For 6 crystals of space group R32 that contain antimony, the table gives the formation energy, lattice parameter a and density. These are calculated values, obtained with PET-MAD-S 1.6 in UPET 0.3.1. The mean atomic mass is fixed by the composition, so it is given here without any calculation.

| crystal | formation energy (eV/atom) | mean atomic mass (u) | a (Å) | density (g/cm³) |
|---|---|---|---|---|
| Hf3W3Sb2 | -0.02 | 166.31 | 7.4570 | 14.9 |
| Zr3W3Sb2 | -0.03 | 133.59 | 7.4867 | 11.7 |
| Ti3W3Sb2 | -0.18 | 117.33 | 7.2244 | 11.6 |
| Li5Sb | -0.37 | 26.08 | 5.1317 | 2.4 |
| BaSr2Pt3Sb3 | -1.08 | 140.34 | 7.8510 | 8.3 |
| Ba2SrPt3Sb3 | -1.09 | 145.87 | 7.8696 | 8.4 |

- The lattice parameter a is largest for Ba2SrPt3Sb3, at 7.8696 Å, and smallest for Li5Sb, at 5.1317 Å.
- Crystals with a higher mean atomic mass mostly have a larger lattice parameter a as well.
- Hf3W3Sb2 and BaSr2Pt3Sb3 go against this. Although Hf3W3Sb2 has the higher mean atomic mass of the two (166.31 u and 140.34 u), its lattice parameter a of 7.4570 Å is smaller than the 7.8510 Å of BaSr2Pt3Sb3.
- In Ti3W3Sb2 7.2244 Å, Zr3W3Sb2 7.4867 Å, Hf3W3Sb2 7.4570 Å, one element moves down its group, but the lattice parameter a does not follow a steady rise or fall.